# Results for crystals of space group Pmn2_1 that contain selenium: density, volume per atom and band gap

Calculations with LDA in SIESTA yield the density, volume per atom and band gap of 11 crystals of space group Pmn2_1 that contain selenium, which the table collects. Only the mean atomic mass comes from the formula. It is not an outcome of the calculations. Measured band gaps usually exceed those calculated with LDA.

| crystal | density (g/cm³) | volume per atom (Å³) | mean atomic mass (u) | band gap (eV) |
|---|---|---|---|---|
| Pb2SeS | 8.172 | 26.692 | 131.36 | 0.17 |
| NbBiTe3Se | 7.261 | 29.108 | 127.28 | 0.00 |
| PtWSe4 | 9.487 | 20.269 | 115.80 | 0.00 |
| HfWSe4 | 8.851 | 21.207 | 113.04 | 0.00 |
| Cd2TeSe | 5.876 | 30.478 | 107.85 | 0.41 |
| WSnSe4 | 7.324 | 23.369 | 103.07 | 0.00 |
| ZrWSe4 | 7.636 | 21.419 | 98.49 | 0.00 |
| Sn2SeS | 5.902 | 24.509 | 87.11 | 0.48 |
| In2SeS | 5.976 | 23.666 | 85.17 | 0.32 |
| Sn2SeS3 | 5.072 | 22.511 | 68.76 | 0.35 |
| Mg2GaAgSe4 | 4.475 | 25.145 | 67.76 | 1.41 |

In most cases, where the density is higher, the band gap is smaller. Pb2SeS and NbBiTe3Se go against this tendency: Pb2SeS has the higher density of the two (8.172 g/cm³ against 7.261 g/cm³), yet its band gap, 0.17 eV, is larger than that of NbBiTe3Se, 0.00 eV. Taking the 4 crystals that contain tungsten as a group, their mean band gap is 0.00 eV, against 0.45 eV for all others.